The table below lists the change in volume per atom and distance to the site's neighbours of 11 point defects in crystals that contain osmium, all calculated with PET-OMat-S in UPET 0.3.1.

```
crystal,crystal structure,defect,change in volume (%),mean distance to neighbours (Å)
OsSi,P2_13,25% Co,-5.2,2.36
Ba2LiOsO6,Fm-3m,25% Sr,-2.3,2.85
ZrOs2,P6_3/mmc,"W-doped, cell of 36 atoms",-0.7,3.07
Ti2MnOs,Heusler,"Co-doped, cell of 32 atoms",-0.2,2.65
OsB2,Pmmn,"Mo-doped, cell of 24 atoms",-0.1,2.25
ThOs2B2,Fddd,25% Ir,0.0,2.16
HfOs,R-3m,"Zr-doped, +2% biaxial strain in the (111) plane, cell of 32 atoms",0.1,2.85
Os,hcp,"6.25% Ag, +1.5% biaxial strain in the (0001) plane",0.7,2.78
TiOs,CsCl type,"Au-doped, cell of 32 atoms",0.9,2.74
Al13Os4,C2/m,3.85% Sn,1.4,2.93
RbOs2O6,Fd-3m,"Bi-doped, cell of 36 atoms",3.4,2.26
```

Of all the crystals listed, W-doped ZrOs2 has the largest distance to the site's neighbours, 3.07 Å, while ThOs2B2 with 25% Ir has the smallest, 2.16 Å. In this set of crystals, knowing the distance to the site's neighbours tells us little about the change in volume per atom.